**Crystals that contain sodium: band gap, mean nearest-neighbour distance and formation energy**

The table lists band gap, mean nearest-neighbour distance and formation energy for 10 crystals that contain sodium, calculated with PBEsol in the unnamed plane-wave code. The column of mean atomic mass follows directly from each formula.

```
crystal,structure,band gap (eV),mean nearest-neighbour distance (Å),formation energy (eV/atom),mean atomic mass (u)
NaBi2,cubic Laves,0.00,3.477,-0.14,146.98
NaLuRhSb,P-42m,0.00,2.900,-0.40,105.66
NaCo4Sb12,Im-3,0.00,2.569,-0.23,101.17
Na4AgAu3Te2Se2,Fmm2,0.00,2.881,-0.44,100.32
KNaY4Cu2S8,Amm2,0.85,2.542,-1.71,50.08
BaNaNb2O6,P4/mmm,0.00,2.172,-2.78,44.21
Na5In3O4,Cm,0.00,2.110,-0.91,43.62
NaAlGa,P4/nmm,0.00,2.803,-0.07,39.90
NaSbO3,R-3,2.84,2.060,-1.67,38.55
Na4TiSnO6,C2,3.01,2.103,-2.10,29.54
```

- The highest formation energy belongs to NaAlGa (−0.07 eV/atom), the lowest to BaNaNb2O6 (−2.78 eV/atom).
- Crystals with a larger mean nearest-neighbour distance mostly have a higher formation energy as well.
- BaNaNb2O6 and NaSbO3 break the pattern. The mean nearest-neighbour distance of BaNaNb2O6 is larger (2.172 Å against 2.060 Å), but its formation energy is lower (−2.78 eV/atom against −1.67 eV/atom).
- For the 4 crystals that contain oxygen, the mean formation energy comes to −1.86 eV/atom. The remaining crystals give −0.50 eV/atom.